### Survey of volume per atom and elastic constant C11 in crystals of three elements

The table lists the volume per atom and elastic constant C11 of 9 crystals of three elements, calculated with PET-OMAD-S in UPET. Unlike the other columns, the mean atomic mass requires no calculation, only the formula.

| crystal | mean atomic mass (u) | volume per atom (Å³) | C11 (GPa) |
|---|---|---|---|
| LaScSn (I4/mmm) | 101 | 28.4 | 114 |
| Ga2CdSe4 (I-4) | 81 | 25.3 | 52 |
| Si3Ge3Sn2 (R3m) | 67 | 24.4 | 109 |
| ZnHgS2 (P6_3mc) | 83 | 22.1 | 91 |
| CuAu5Sn6 (R-3) | 147 | 21.8 | 109 |
| ZrTaSi (P4/nmm) | 100 | 17.8 | 177 |
| Al4AuPd (R-3m) | 69 | 17.5 | 165 |
| NbInC2 (P6_3mc) | 58 | 15.1 | 222 |
| NbMoN2 (P-6m2) | 54 | 10.3 | 501 |

A higher elastic constant C11 generally goes with a smaller volume per atom. An exception is LaScSn. With a higher elastic constant C11 than ZnHgS2 (114 GPa and 91 GPa), it has the larger volume per atom (28.4 Å³ and 22.1 Å³). At the two ends of the range in elastic constant C11 stand NbMoN2, with 501 GPa, and Ga2CdSe4, with 52 GPa.